# Comparison of crystals that contain tantalum by volume per atom and elastic constant C12

The 12 crystals that contain tantalum in the table were treated with PBEsol in VASP, and their volume per atom and elastic constant C12 are given as calculated. The mean atomic mass is not a calculated result but follows directly from the chemical formula.

| crystal | structure | volume per atom (Å³) | C12 (GPa) | mean atomic mass (u) |
|---|---|---|---|---|
| Hf3TaB8 | P6/mmm | 9.53 | 85 | 66.91 |
| TiTaWC3 | I4mm | 10.39 | 268 | 74.78 |
| TaN | rock salt | 10.50 | 148 | 97.48 |
| LiTaO3 | R-3 | 11.13 | 113 | 47.18 |
| TaCo3 | Cu3Au type | 11.55 | 203 | 89.44 |
| Ta2NbVC2 | P3m1 | 12.97 | 150 | 88.30 |
| Rb2KTaNb2O9 | P3m1 | 13.11 | 92 | 48.05 |
| Ti2TaW3 | P3m1 | 15.99 | 186 | 138.03 |
| TaW3 | P4_2/mmc | 16.39 | 160 | 183.12 |
| TaGaPt | half-Heusler | 17.93 | 161 | 148.58 |
| TaHg3 | Cu3Au type | 19.42 | 111 | 195.68 |
| TaInPt | half-Heusler | 19.78 | 138 | 163.62 |

The lowest elastic constant C12, 85 GPa, belongs to Hf3TaB8, and the highest, 268 GPa, to TiTaWC3. Knowing the elastic constant C12 of a crystal in this set says little about its mean atomic mass. Crystals that contain tungsten, 3 in number, average 205 GPa in elastic constant C12, while the remainder average 133 GPa.

These calculations say nothing about whether each crystal can be made. Some of them exist only on paper.